Every value in the table below is a calculated one: the unnamed code was used with PBEsol to obtain the bulk modulus and elastic constant C44 of 9 crystals that contain niobium.

```
crystal       structure  bulk modulus (GPa)  C44 (GPa)
TaNb2N3             R32                 346      240.9
TaNb2VC4          I-4m2                 324      176.7
ScNbS4              I-4                  10        7.2
ZrNbN2           P4/mmm                 298      114.5
NbMoN2            P-6m2                 357      166.5
NbWMo2           P4/mmm                 268      100.1
Ti3NbN4          P4/mmm                 309      147.0
TaNbTe8            P422                  39       11.3
Sr5Ta2Nb2O15      P-3m1                 132       31.3
```

Of all the crystals in the table, NbMoN2 has the highest bulk modulus, at 357 GPa, and ScNbS4 the lowest bulk modulus, at 10 GPa. If you sort the table by bulk modulus, you will find that a higher bulk modulus generally means a higher elastic constant C44. NbMoN2 and TaNb2N3 are an example that does not fit. Although the bulk modulus of NbMoN2 is higher (357 GPa, versus 346 GPa for TaNb2N3), its elastic constant C44 is lower (166.5 GPa, versus 240.9 GPa). The 4 crystals that contain nitrogen have a mean bulk modulus of 328 GPa, while the rest average 155 GPa.